Table of lattice parameter a and elastic constant C11 for crystals of the Cu3Au type

The table lists the lattice parameter a and elastic constant C11 of 16 crystals of the Cu3Au type, as calculated with optB88-vdW in VASP 6.6.1.

```
crystal,a (Å),C11 (GPa)
FeCo3,3.527,273
Co3W,3.589,424
TiNi3,3.600,287
Fe3As,3.686,152
TiCu3,3.777,135
FeIr3,3.833,426
TaIr3,3.932,530
NbIr3,3.937,514
HfIr3,3.971,415
MgAg3,4.137,105
AgAu3,4.147,149
YAl3,4.267,146
YGa3,4.277,114
YIn3,4.642,85
YSn3,4.723,69
YPb3,4.879,57
```

The elastic constant C11 ranges from 57 GPa for YPb3 to 530 GPa for TaIr3. In most cases, the lattice parameter a is smaller where the elastic constant C11 is higher. The tendency is not followed by TaIr3 and FeCo3. Although the elastic constant C11 of TaIr3 is higher (530 GPa against 273 GPa), its lattice parameter a is larger than that of FeCo3 (3.932 Å against 3.527 Å). In the series YAl3 146 GPa, YGa3 114 GPa, YIn3 85 GPa, one element is replaced by the next one down its group, and the elastic constant C11 falls at each step. A mean elastic constant C11 of 471 GPa is found for the 4 crystals that contain iridium. The others average 166 GPa.